For 9 crystals that contain nitrogen we have calculated the densities of states near the Fermi level with LAK, using VASP, and the results are collected in the following table. All crystal structures were first relaxed with a different method, namely PBEsol, and then used in these calculations. The mean atomic mass needs no calculation of this kind, since the formula determines it.

\begin{tabular}{lrrr}
\hline
crystal & structure & DOS within 0.2 eV of the Fermi level (states/eV per atom) & mean atomic mass (u) \\
\hline
GdN & rock salt & 0.03 & 86 \\
Zr5C2N3 & R-3m & 0.22 & 52 \\
Ta2Nb2CN3 & Cm & 0.28 & 75 \\
Hf2TiCN2 & I4mm & 0.30 & 74 \\
Ti3CrCN3 & Pm & 0.31 & 31 \\
Ta2CN & P4/mmm & 0.34 & 97 \\
TaW2N3 & Amm2 & 0.44 & 98 \\
TiVMoN3 & P3m1 & 0.47 & 39 \\
CrW2CN2 & Amm2 & 0.49 & 77 \\
\hline
\end{tabular}

For the crystals at hand, the density of states near the Fermi level does not follow the mean atomic mass in any recognisable way. The highest density of states near the Fermi level in the table belongs to CrW2CN2 (0.49 states/eV per atom), the lowest to GdN (0.03 states/eV per atom).